Table of substitution energy and change in volume per atom for point defects in crystals that contain ruthenium

The data set covers 9 point defects in crystals that contain ruthenium. For each crystal it gives substitution energy and change in volume per atom, calculated with PBEsol using Quantum ESPRESSO 7.5.

| crystal | crystal structure | defect | substitution energy (eV) | change in volume (%) |
|---|---|---|---|---|
| TaAlRu2 | P4/mmm | Ag-doped, cell of 32 atoms | 2.273 | 0.971 |
| Al2CuRu | P4/mmm | Cd-doped, cell of 32 atoms | 1.704 | 1.556 |
| Al7CuRu8 | I4/mmm | Zn-doped, cell of 32 atoms | 1.655 | 0.005 |
| AlRu2Mo | Heusler | Re-doped, cell of 32 atoms | 0.835 | -0.096 |
| Ru4Si3Ge | R3 | Mn-doped, cell of 32 atoms | 0.485 | -0.765 |
| AlRu | CsCl type | Ni-doped, cell of 32 atoms | -0.336 | -0.602 |
| TaNbRu6 | P4/mmm | Ir-doped, cell of 32 atoms | -0.798 | 0.091 |
| InRu | CsCl type | Ti-doped, cell of 32 atoms | -1.901 | -0.802 |
| IrRuO4 | P-42_1m | Al-doped, cell of 24 atoms | -4.480 | -1.419 |

The change in volume per atom ranges from -1.419 % for Al-doped IrRuO4 to 1.556 % for Cd-doped Al2CuRu. Where the change in volume per atom is larger, the substitution energy is usually higher too.

Compare Ir-doped TaNbRu6 with Re-doped AlRu2Mo. The change in volume per atom of Ir-doped TaNbRu6, 0.091 %, is larger than the -0.096 % of Re-doped AlRu2Mo. The substitution energy of Ir-doped TaNbRu6, -0.798 eV, is lower than the 0.835 eV of Re-doped AlRu2Mo. This goes against the tendency. The mean change in volume per atom is 0.367 % for the 5 crystals that contain aluminium. For the remaining crystals it is -0.724 %.

Defect energies use the pure elements as the reference for exchanged atoms. Every defect is neutral.